### Calculated formation energy and density of crystals that contain caesium

Listed below are the formation energy and density of 10 crystals that contain caesium, each computed at the r2SCAN level with VASP 6.6.1.

| crystal | structure | formation energy (eV/atom) | density (g/cm³) |
|---|---|---|---|
| CsRbGe2Cl6 | Pm | -1.509 | 2.92 |
| Cs3SbBr6 | Fm-3m | -1.596 | 3.56 |
| Cs3Mg3Br7Cl2 | C2/m | -2.058 | 3.85 |
| Cs2RbBiH6 | Fm-3m | -0.032 | 3.90 |
| Cs3AuSe | P6_3/mmc | -0.715 | 4.05 |
| Cs2GeSnBr6 | P4/mmm | -1.394 | 4.22 |
| CsGeIBr2 | P4/mmm | -1.231 | 4.45 |
| CsSnF3 | R3c | -2.682 | 4.49 |
| Cs3SnPb2I9 | P-3m1 | -1.275 | 4.59 |
| Cs2O | Pnnm | -1.079 | 4.73 |

In this set of crystals, the formation energy varied without any apparent dependence on the density. With 3.85 g/cm³ and 3.90 g/cm³, Cs3Mg3Br7Cl2 and Cs2RbBiH6 hardly differed in density. Their formation energy, however, was -2.058 eV/atom and -0.032 eV/atom. Among these crystals, the formation energy reached its maximum of -0.032 eV/atom for Cs2RbBiH6 and its minimum of -2.682 eV/atom for CsSnF3.